The table below lists the volume per atom, formation energy and band gap of 15 crystals that contain lead, all calculated with rVV10 in the unnamed plane-wave code.

```
crystal     structure  volume per atom (Å³)  formation energy (eV/atom)  band gap (eV)
GePbF4           P2_1                15.674                     −2.3692           3.71
GeSnPb2F8        P4mm                15.765                     −2.4091           3.42
Pb3SO6           Cmcm                18.318                     −1.4066           2.44
SnPbCl4        P4/nmm                26.750                     −1.2026           1.79
ZnPbO2         P2_1/m                17.218                     −1.2585           1.55
MgPbSe2          P3m1                32.769                     −0.7613           0.84
SnPbO2          I-4m2                19.740                     −1.3530           0.57
PbAs2Te2O2       R-3m                22.073                     −0.4445           0.50
Pb2SeS         Pmn2_1                28.936                     −0.6287           0.36
MgCd2Pb3O6       Imm2                18.436                     −1.2731           0.24
Zr2AlRh4Pb       R-3m                17.501                     −0.7095           0.00
GePb6C5          P3m1                21.822                      1.2914           0.00
CdPbS2          P-6m2                31.877                     −0.4123           0.00
CdPbSe2         P-6m2                35.367                     −0.3007           0.00
Ti2Pb2Te5       P-3m1                30.127                     −0.4415           0.00
```

Of all the crystals listed, CdPbSe2 has the largest volume per atom and GePbF4 the smallest volume per atom: 35.367 Å³ and 15.674 Å³, respectively. There is a general tendency for the formation energy to be higher where the volume per atom is larger, with some exceptions. MgPbSe2 and GePb6C5 go against it. The volume per atom of MgPbSe2 is larger than that of GePb6C5 (32.769 Å³ and 21.822 Å³), but the formation energy of MgPbSe2 is lower: −0.7613 eV/atom compared with 1.2914 eV/atom. Compare PbAs2Te2O2 (volume per atom 22.073 Å³, formation energy −0.4445 eV/atom) with GePb6C5 (volume per atom 21.822 Å³, formation energy 1.2914 eV/atom): close in the first, clearly apart in the second. Taking the 3 crystals that contain selenium as one group, their mean volume per atom is 32.357 Å³, while the other crystals average 21.275 Å³. Bear in mind that some of these crystals exist only on paper, and calculations like these don't show which ones can be made.